**A table of minimum direct gaps for crystals of space group Imm2**

Calculations with HSE06 in the unnamed plane-wave code supply the minimum direct gaps of 11 crystals of space group Imm2, which the following table sets side by side. All calculations start from crystal structures that r2SCAN has already relaxed. The formula alone fixes the mean atomic mass, so this column is not a computed result.

```
crystal      minimum direct gap (eV)  mean atomic mass (u)
Al2Ga2InN5                     2.699                  37.8
Al2Ga2InP5                     2.145                  46.3
YSc2In2N5                      2.065                  47.8
Ga2In3P5                       1.737                  63.9
Al2Ga2InAs5                    1.528                  68.3
Zn2CdSe3                       1.978                  80.0
In3SbAsP                       0.403                  95.4
Mg5Hg2Te6Se                    1.985                  97.7
ZnHg2TeS2                      0.727                 109.7
Zn5Hg2Te6Se                    1.280                 112.3
GeBi2Te2Se2                    0.336                 129.1
```

Crystals with a larger minimum direct gap mostly have a lower mean atomic mass. The trend does not hold for Mg5Hg2Te6Se and Al2Ga2InAs5. The minimum direct gap of Mg5Hg2Te6Se (1.985 eV) exceeds that of Al2Ga2InAs5 (1.528 eV), while the mean atomic mass of Mg5Hg2Te6Se (97.7 u) is higher than the 68.3 u of Al2Ga2InAs5.